The table below lists distance to the site's neighbours, substitution energy and change in volume per atom for 18 point defects in crystals that contain selenium. These are calculated values, obtained with PBE+D3(BJ) using VASP.

| crystal | crystal structure | defect | mean distance to neighbours (Å) | substitution energy (eV) | change in volume (%) |
|---|---|---|---|---|---|
| HfPtSe2S2 | Pm | Br-doped, cell of 24 atoms | 2.840 | −0.34 | 1.1 |
| WSeS | P-6m2 | Br-doped, cell of 24 atoms | 2.627 | 1.16 | 0.5 |
| TeSe | P3_221 | Sb-doped, +1.6% biaxial strain in the (0001) plane, cell of 24 atoms | 2.914 | 0.17 | 0.0 |
| Pt2SnSe6 | P-3m1 | P-doped, cell of 36 atoms | 2.408 | 0.39 | −0.7 |
| Mo2Se3S | Pmn2_1 | Cl-doped, cell of 24 atoms | 2.499 | 0.72 | −0.9 |
| Pt2TeSeS2 | P3m1 | Br-doped, cell of 24 atoms | 2.647 | 0.48 | 2.2 |
| PtSn3Se8 | P2/m | Nb-doped, cell of 24 atoms | 2.602 | −0.82 | −2.1 |
| NbWSe4 | P-6m2 | In-doped, cell of 24 atoms | 2.702 | 3.67 | 3.6 |
| HfSe2 | CdI2 type | Br-doped, −3% biaxial strain in the (0001) plane, cell of 27 atoms | 2.759 | −0.38 | 0.5 |
| PtSnSe2S2 | Pm | As-doped, cell of 24 atoms | 2.567 | 0.67 | −2.8 |
| Mo2SeS3 | P3m1 | P-doped, cell of 24 atoms | 2.416 | 1.63 | −1.2 |
| W4SeS7 | P3m1 | I-doped, cell of 48 atoms | 2.794 | 2.37 | 1.6 |
| WSe2 | P6_3/mmc | As-doped, +4.5% biaxial strain in the (0001) plane, cell of 24 atoms | 2.577 | 1.38 | −1.2 |
| ZrHf2SeS5 | P3m1 | Sb-doped, cell of 36 atoms | 2.945 | 2.36 | 0.1 |
| TiSnSe4 | P3m1 | Ga-doped, cell of 24 atoms | 2.625 | 2.49 | −0.5 |
| SnSeS | P3m1 | Cl-doped, cell of 36 atoms | 2.787 | −0.42 | 0.7 |
| InSe | P-6m2 | Bi-doped, cell of 32 atoms | 2.876 | 1.99 | 1.6 |
| HfPtSnSe6 | P3m1 | Ti-doped, cell of 36 atoms | 2.581 | −1.90 | −1.5 |

- The largest distance to the site's neighbours in the table belongs to Sb-doped ZrHf2SeS5 (2.945 Å), and the smallest to P-doped Pt2SnSe6 (2.408 Å).
- Crystals with a larger distance to the site's neighbours tend to have a larger change in volume per atom as well, though this is a tendency rather than a strict rule.
- An example that does not fit is Sb-doped TeSe against Br-doped Pt2TeSeS2: 2.914 Å against 2.647 Å in distance to the site's neighbours, but 0.0 % against 2.2 % in change in volume per atom, so the change in volume per atom of Sb-doped TeSe is smaller.

All defects here are neutral. Their energies refer to atoms exchanged with the pure elements.